For this exercise we took 10 crystals that contain gold and calculated their Fermi velocity and density of states near the Fermi level with LDA, using FLEUR. The results are in the table. We did not relax the structures in this step. They had already been relaxed with PBEsol. We did not calculate the mean atomic mass. It came straight from the formula of each crystal.

```
crystal    structure  mean Fermi velocity (×10⁵ m/s)  mean atomic mass (u)  DOS within 0.2 eV of the Fermi level (states/eV per atom)
CuAuSb2        P-3m1                           8.146                 126.0                                                       0.42
BaMnAu2       P4/mmm                           4.615                 146.6                                                       0.68
AgAu2Sn        P-6m2                           7.465                 155.1                                                       0.51
AuPd2Sn       P4/mmm                           4.351                 132.1                                                       0.64
ScAu       CsCl type                           5.070                 121.0                                                       0.79
Cd3Au     Cu3Au type                          12.270                 133.6                                                       0.29
AuSb2       fluorite                          11.439                 146.8                                                       0.32
LiAu2         P6/mmm                          11.629                 133.6                                                       0.26
Mn2AlAu         Pmmm                           2.798                  83.5                                                       0.91
InCuAuSb        P3m1                           9.963                 124.3                                                       0.31
```

- The Fermi velocity and the density of states near the Fermi level tended to move in opposite directions. Crystals whose Fermi velocity was higher mostly had a density of states near the Fermi level that was lower.
- Not all crystals followed this. Compared with AuPd2Sn, ScAu had a higher Fermi velocity, 5.070 ×10⁵ m/s against 4.351 ×10⁵ m/s, and still a higher density of states near the Fermi level, 0.79 states/eV per atom against 0.64 states/eV per atom.
- We split the table into two groups. The 3 crystals that contain antimony had a mean density of states near the Fermi level of 0.35 states/eV per atom, and the rest had a mean of 0.58 states/eV per atom.
- Of all the crystals, Mn2AlAu had the highest density of states near the Fermi level (0.91 states/eV per atom), while LiAu2 had the lowest (0.26 states/eV per atom).